**Maximum gap near the Fermi level, defect formation energy, outward shift of the neighbours and maximum shift of a host atom across point defects in crystals that contain scandium**

Below are maximum gap near the Fermi level, defect formation energy, outward shift of the neighbours and maximum shift of a host atom of 14 point defects in crystals that contain scandium. The values come from PBE calculations run in VASP 6.6.1.

| crystal | crystal structure | defect | max. gap near the Fermi level (eV) | defect formation energy (eV) | mean outward shift of neighbours (Å) | max. shift of a host atom (Å) |
|---|---|---|---|---|---|---|
| ScAlO3 | R3c | Al vacancy, cell of 39 atoms | 4.27 | 11.6 | 0.19 | 0.3 |
| ScAlGa2O6 | R3 | Al vacancy, cell of 39 atoms | 3.88 | 11.3 | 0.23 | 0.3 |
| NaScO2 | R-3m | O vacancy, cell of 27 atoms | 2.79 | 6.6 | 0.05 | 0.1 |
| ScAlN2 | P-4m2 | Al vacancy, cell of 31 atoms | 2.39 | 8.4 | 0.45 | 0.5 |
| ScIn3O6 | R3 | In vacancy (site 3 of 3), cell of 29 atoms | 1.73 | 8.0 | 0.23 | 0.3 |
| CuScO2 | P6_3/mmc | O vacancy, cell of 31 atoms | 1.57 | 5.3 | -0.36 | 0.4 |
| ScAl3N4 | Pmm2 | N vacancy (next to 3 Al and 1 Sc), cell of 31 atoms | 1.45 | 4.6 | 0.00 | 0.1 |
| ScAlSb2 | R3m | Sc-on-Al antisite, cell of 28 atoms | 0.97 | -0.6 | 0.14 | 0.2 |
| Sc4Te3Se3 | – | Se-on-Te antisite (3-fold site), sheet, cell of 20 atoms | 0.85 | -0.8 | -0.05 | 0.1 |
| Sc3AlN4 | C2/m | Sc vacancy (site 2 of 2), cell of 31 atoms | 0.84 | 8.6 | 0.14 | 0.2 |
| Sc2AlN3 | Immm | Al-on-Sc antisite, cell of 30 atoms | 0.70 | 1.6 | -0.07 | 0.1 |
| Y3Sc2AlN6 | P3m1 | N vacancy (site 1 of 6), cell of 35 atoms | 0.47 | 2.5 | 0.13 | 0.2 |
| Y2ScAlN4 | R-3m | N vacancy (next to 3 Sc and 3 Y), cell of 31 atoms | 0.38 | 3.6 | 0.06 | 0.1 |
| YSc6AlN8 | C2/m | N vacancy (next to 1 Al, 4 Sc and 1 Y), cell of 31 atoms | 0.29 | 3.1 | 0.09 | 0.1 |

Of all entries, the Al vacancy in ScAlO3 shows the largest maximum gap near the Fermi level (4.27 eV) and the N vacancy in YSc6AlN8 the smallest (0.29 eV). The table shows a tendency for defect formation energy to follow maximum gap near the Fermi level. Crystals with a larger maximum gap near the Fermi level mostly have a higher defect formation energy.

The O vacancy in CuScO2 and the Sc vacancy in Sc3AlN4 break the pattern. Maximum gap near the Fermi level: 1.57 eV for the O vacancy in CuScO2, 0.84 eV for the Sc vacancy in Sc3AlN4. Defect formation energy: 5.3 eV for the O vacancy in CuScO2, 8.6 eV for the Sc vacancy in Sc3AlN4, so the defect formation energy of the O vacancy in CuScO2 is lower. Mean maximum gap near the Fermi level: 2.85 eV for the 5 crystals that contain oxygen, 0.93 eV for the rest. Similar maximum gap near the Fermi level does not mean similar defect formation energy. The Se-on-Te antisite in Sc4Te3Se3: 0.85 eV, -0.8 eV. The Sc vacancy in Sc3AlN4: 0.84 eV, 8.6 eV.

The defects are treated as neutral, with energies for atom exchange against the pure elements.